We report here the bulk modulus, volume per atom and elastic constant C33 of 14 crystals that contain carbon, as calculated at the PBE level in the unnamed code.

```json
[
  {"crystal": "LiMgC12 (P6/mmm)", "bulk modulus (GPa)": 158.9, "volume per atom (Å³)": 8.78, "C33 (GPa)": 88.9},
  {"crystal": "TiZnCS (R3m)", "bulk modulus (GPa)": 62.3, "volume per atom (Å³)": 16.84, "C33 (GPa)": 101.3},
  {"crystal": "TiNbInC (P-6m2)", "bulk modulus (GPa)": 145.8, "volume per atom (Å³)": 15.49, "C33 (GPa)": 251.6},
  {"crystal": "TaSiC2 (P-4m2)", "bulk modulus (GPa)": 192.9, "volume per atom (Å³)": 12.50, "C33 (GPa)": 326.1},
  {"crystal": "Nb4PC2S (P-6m2)", "bulk modulus (GPa)": 207.2, "volume per atom (Å³)": 13.74, "C33 (GPa)": 337.8},
  {"crystal": "Sc2Ni3Ru3C2 (P-4m2)", "bulk modulus (GPa)": 209.5, "volume per atom (Å³)": 12.60, "C33 (GPa)": 346.0},
  {"crystal": "ScNbC2 (R-3m)", "bulk modulus (GPa)": 225.0, "volume per atom (Å³)": 11.78, "C33 (GPa)": 417.8},
  {"crystal": "Ta2C (P-31m)", "bulk modulus (GPa)": 268.9, "volume per atom (Å³)": 13.94, "C33 (GPa)": 481.3},
  {"crystal": "Si4GeC5 (P3m1)", "bulk modulus (GPa)": 204.7, "volume per atom (Å³)": 10.83, "C33 (GPa)": 513.6},
  {"crystal": "SiC (R3m)", "bulk modulus (GPa)": 213.0, "volume per atom (Å³)": 10.50, "C33 (GPa)": 531.9},
  {"crystal": "Hf3TiC2N2 (P4mm)", "bulk modulus (GPa)": 245.3, "volume per atom (Å³)": 11.72, "C33 (GPa)": 535.0},
  {"crystal": "WC (wurtzite)", "bulk modulus (GPa)": 264.6, "volume per atom (Å³)": 12.67, "C33 (GPa)": 566.9},
  {"crystal": "HfTaC2 (P4/mmm)", "bulk modulus (GPa)": 279.1, "volume per atom (Å³)": 11.81, "C33 (GPa)": 596.1},
  {"crystal": "TaWC2 (P4/mmm)", "bulk modulus (GPa)": 344.5, "volume per atom (Å³)": 10.84, "C33 (GPa)": 730.1}
]
```

Values of the elastic constant C33 range from 88.9 GPa for LiMgC12 to 730.1 GPa for TaWC2. A higher bulk modulus is, on the whole, accompanied by a higher elastic constant C33.

The comparison of Sc2Ni3Ru3C2 with Si4GeC5 runs counter to this trend. Although Sc2Ni3Ru3C2 has the higher bulk modulus of the two (209.5 GPa against 204.7 GPa), its elastic constant C33 is lower (346.0 GPa against 513.6 GPa). Separating the table into the 4 crystals that contain tantalum and the others gives mean elastic constants C33 of 533.4 GPa and 369.1 GPa respectively.

It should be borne in mind that some of these crystals are purely hypothetical, and calculations of this type do not reveal which of them can be made.